**Results for crystals of three elements, formation energy and effective hole mass**

The table lists formation energy and effective hole mass for 9 crystals of three elements, all calculated with PBEsol in VASP 6.6.1.

```
crystal,structure,formation energy (eV/atom),hole mass (mₑ)
Lu3GaO6,R-3,-3.21,1.965
TiZnO3,R-3,-2.49,1.424
Si5PbN8,R-3m,-0.56,0.949
Al4SnO8,C2/m,-2.79,4.308
Cd2TeSe,Cm,-0.45,0.125
Mg6SeS5,P-62m,-1.42,0.539
Na2Cd3Se4,P-43m,-0.67,0.289
RbMgSb,P4/nmm,-0.58,0.478
MgHgS2,P3m1,-0.79,0.300
```

There is a general tendency for a larger effective hole mass to come with a lower formation energy. Not every pair follows the tendency. The effective hole mass of Si5PbN8 is larger than that of MgHgS2 (0.949 mₑ versus 0.300 mₑ), while its formation energy of -0.56 eV/atom is higher than the -0.79 eV/atom of MgHgS2.